## Results for point defects in crystals that contain iodine: maximum gap near the Fermi level and maximum atomic spin moment

The maximum gap near the Fermi level and maximum atomic spin moment of 11 point defects in crystals that contain iodine were computed in VASP at the HSE06 level and are listed here. Structures come from a prior relaxation with PBEsol.

| crystal | crystal structure | defect | max. gap near the Fermi level (eV) | max. spin moment of an atom (μB) |
|---|---|---|---|---|
| RbKIBr | P4/mmm | Br vacancy, cell of 31 atoms | 4.2 | 0.01 |
| Cs2Mg2I3Br3 | P-6m2 | Cu-doped, cell of 30 atoms | 3.0 | 0.45 |
| CsTlICl | P4mm | I vacancy, cell of 31 atoms | 2.1 | 0.04 |
| NaI | rock salt | 25% Te | 3.6 | 0.46 |
| Cs2SnI5Br | I4mm | I vacancy (site 2 of 2), cell of 35 atoms | 1.7 | 0.10 |
| AsI3 | – | Zr-doped, sheet, cell of 32 atoms | 1.9 | 0.62 |
| CdI2 | – | 12.5% S, sheet | 2.2 | 0.48 |
| MgI2 | – | Mg-on-I antisite, sheet, cell of 36 atoms | 1.7 | 0.09 |
| Ba2SbI | P3m1 | I vacancy, cell of 35 atoms | 1.2 | 0.02 |
| PbI2 | – | Bi-doped, sheet, cell of 36 atoms | 2.6 | 0.34 |
| Cs2ZrI6 | Fm-3m | 12.5% Ba | 2.0 | 0.35 |

No clear link between the maximum gap near the Fermi level and the maximum atomic spin moment appears in these data. Of the crystals listed, 3 contain bromine. Their mean maximum gap near the Fermi level is 3.0 eV, while that of the others is 2.2 eV. The largest maximum gap near the Fermi level in the table belongs to the Br vacancy in RbKIBr, at 4.2 eV, and the smallest to the I vacancy in Ba2SbI, at 1.2 eV.